For 16 crystals of three elements, the elastic constant C12 and elastic constant C13 were calculated with PBEsol in GPAW 26.7.0, and the results are collected in the following table.

```
crystal,structure,C12 (GPa),C13 (GPa)
ZrTiO4,R-3m,166.64,225
TaVC,P3m1,150.98,133
ScInN2,P-4m2,77.41,124
Y2InN3,I4/mmm,73.24,101
TiTaGe2,P4mm,92.55,98
ZnSiN2,P3m1,127.89,93
Si2GeC3,P3m1,98.47,63
Al3CuAg,P3m1,88.03,57
AlInSe3,R3c,59.93,43
Al2GaF9,P4/mmm,37.19,37
Ga2BiAs,P3m1,41.34,26
MnInCl3,R3m,25.65,24
LiAlS2,P3m1,40.66,23
RbBiTe2,R-3m,13.75,19
NaSnN,P6_3mc,38.05,14
Ba3GeSe4,P4/mmm,41.54,13
```

The elastic constant C13 and the elastic constant C12 are broadly related in the same sense, a higher elastic constant C13 usually going with a higher elastic constant C12. Comparison of Al2GaF9 with Ba3GeSe4 shows a departure from this pattern. The elastic constant C13 of Al2GaF9 is higher (37 GPa compared with 13 GPa), whereas its elastic constant C12 is lower (37.19 GPa compared with 41.54 GPa). The elastic constant C13 ranges from 13 GPa for Ba3GeSe4 to 225 GPa for ZrTiO4.